Below are 8 crystals that contain magnesium with their elastic constant C12, Poisson's ratio, elastic constant C11 and maximum zone-centre phonon frequency without LO shift, all computed with PBE+D3(BJ) using Quantum ESPRESSO.

```
crystal            C12 (GPa)  Poisson's ratio  C11 (GPa)  max. phonon at Γ, no LO shift (cm⁻¹)
MgI2 (CdI2 type)          14           0.2499      49.36                                 266.8
MgBr2 (CdI2 type)         16           0.2572      60.77                                 303.9
MgCl2 (CdI2 type)         18           0.2572      72.30                                 347.1
MgCl2 (R-3m)              19           0.2640      72.82                                 346.1
MgB2F8 (P-3m1)            26           0.1976      85.54                                1210.4
Na2MgF4 (I4/mmm)          21           0.2617     119.48                                 580.1
MgH2O2 (P-3m1)            46           0.1977     166.02                                3826.9
Li2MgO2 (P-3m1)           65           0.1870     247.94                                 622.0
```

On the whole, the maximum zone-centre phonon frequency without LO shift is higher for crystals whose elastic constant C12 is higher. The tendency fails for MgCl2 (R-3m) compared with MgCl2 (CdI2 type). Its elastic constant C12 is higher (19 GPa against 18 GPa), but its maximum zone-centre phonon frequency without LO shift is lower (346.1 cm⁻¹ against 347.1 cm⁻¹). In the series MgCl2 (CdI2 type) 347.1 cm⁻¹, MgBr2 303.9 cm⁻¹, MgI2 266.8 cm⁻¹, where one element moves down its group, the maximum zone-centre phonon frequency without LO shift falls at each step. The maximum zone-centre phonon frequency without LO shift is highest for MgH2O2 (3826.9 cm⁻¹) and lowest for MgI2 (266.8 cm⁻¹).